Calculations with PET-OMat-S in UPET 0.3.1 give the isotopically pure lattice thermal conductivity at 300 K and elastic constant C12 listed below for 13 crystals of space group I-4m2. Not all of the crystals considered here are necessarily accessible, since calculations of this kind do not decide that, and some exist only on paper.

```
crystal     lattice thermal conductivity at 300 K, single isotopes (W/(m K))  C12 (GPa)
TiSiO4                                                                 18.35        123
Al2In3P5                                                               24.81         28
Al3As2P                                                                45.30         28
AlGa2AsP2                                                              25.58         26
Ga2InP3                                                                45.66         26
AlGa2SbP2                                                              16.71         25
AlGa2As2P                                                              34.37         23
Al3Sb2P                                                                23.06         22
Zn3TeS2                                                                 9.37         22
AlGa2SbAs2                                                             21.00         21
In3SbP2                                                                10.90         21
BeCd2Te2Se                                                              6.12         21
MgCd2Te3                                                                4.87         20
```

The isotopically pure lattice thermal conductivity at 300 K ranges from 4.87 W/(m K) for MgCd2Te3 to 45.66 W/(m K) for Ga2InP3. As a general tendency, the elastic constant C12 is higher where the isotopically pure lattice thermal conductivity at 300 K is higher. The tendency does not hold for every pair. For AlGa2As2P, the isotopically pure lattice thermal conductivity at 300 K is higher than for TiSiO4 (34.37 W/(m K) and 18.35 W/(m K)), but the elastic constant C12 is lower (23 GPa and 123 GPa). The tendency is also not followed by Al3Sb2P relative to AlGa2SbP2. At 23.06 W/(m K), the isotopically pure lattice thermal conductivity at 300 K of Al3Sb2P is higher than that of AlGa2SbP2 (16.71 W/(m K)), whereas the elastic constant C12 of Al3Sb2P, at 22 GPa, is lower than that of AlGa2SbP2, at 25 GPa. For the 3 crystals that contain tellurium, the isotopically pure lattice thermal conductivity at 300 K averages 6.79 W/(m K). The other crystals average 26.57 W/(m K).